# Computed electron affinity and minimum direct gap of films that contain sulfur

The following table gives calculated electron affinity and minimum direct gap for 10 films that contain sulfur. The calculations used HSE06@PBE as implemented in GPAW. Before these calculations, the structures had been relaxed using PBE.

```
crystal           crystal structure    film  electron affinity (eV)  minimum direct gap (eV)
MgHg2SeS2(11-20)               P3m1   8.5 Å                     4.4                      2.0
MgZnSeS(11-20)                 P3m1   4.1 Å                     3.0                      4.1
Mg2SeS(11-20)                   R3m   4.1 Å                     3.0                      4.3
Cd2SeS(11-20)                  P3m1   6.4 Å                     3.9                      2.6
HfPbS3(010)                    Pnma   3.8 Å                     3.6                      3.5
CdPbSeS(11-20)                  R3m   6.2 Å                     3.0                      2.8
Na4SnS4(001)                P-42_1c  10.5 Å                     3.6                      3.0
LiGaS2(11-20)                   R3m   7.2 Å                     3.1                      4.2
BiSI(010)                      Pnma   8.3 Å                     3.6                      2.9
ZnHgS2(11-20)                  P3m1   8.0 Å                     4.2                      2.4
```

Of all entries, the largest minimum direct gap belongs to Mg2SeS(11-20) (4.3 eV) and the smallest minimum direct gap to MgHg2SeS2(11-20) (2.0 eV). As the electron affinity increases, the minimum direct gap tends to decrease. One departure from the trend concerns HfPbS3(010) and CdPbSeS(11-20). The electron affinity is 3.6 eV for HfPbS3(010) and 3.0 eV for CdPbSeS(11-20), while the minimum direct gap is 3.5 eV and 2.8 eV respectively, so the minimum direct gap of HfPbS3(010) is larger.